**The work function and density of states near the Fermi level of films that contain nickel**

We look at 12 films that contain nickel in this table. The columns hold the work function and density of states near the Fermi level. Every value was calculated with Quantum ESPRESSO 7.5 using PBEsol. All structures had already been relaxed with PBE. The calculations here used those structures.

```
crystal,crystal structure,film,work function (eV),DOS within 0.2 eV of the Fermi level (states/eV per atom)
Ni2Pd(111),–,"12 Å, Pd at the surface",5.33,1.516
Ni3Si(111),Cu3Au type,4.0 Å,5.07,1.171
NiRu(110),P4/mmm,16.5 Å,5.00,1.523
NiSi(001),–,"11 Å, Ni at the surface",4.78,0.362
CoNi2PtSi4(010),–,"12 Å, Co at the surface",4.71,0.462
Ni4Mo(110),I4/m,8.1 Å,4.66,1.312
Al2NiCuAg(001),–,"9 Å, Ni at the surface",4.62,0.360
NiGe(001),Pnma,8.8 Å,4.57,0.507
ZrNiSi2(100),Pmn2_1,5.8 Å,4.21,0.650
LaNiIrAs2(100),P4/nmm,8.7 Å,4.10,0.647
Fe3Ni2(0001),–,"8 Å, Fe at the surface",3.92,1.398
HfTi2Ni3(100),–,"8 Å, Hf at the surface",3.04,0.805
```

In this set, NiRu(110) has the highest density of states near the Fermi level: 1.523 states/eV per atom. Al2NiCuAg(001) lies at the other end, with 0.360 states/eV per atom. Now compare density of states near the Fermi level and work function. In this table there is no clear relation between them.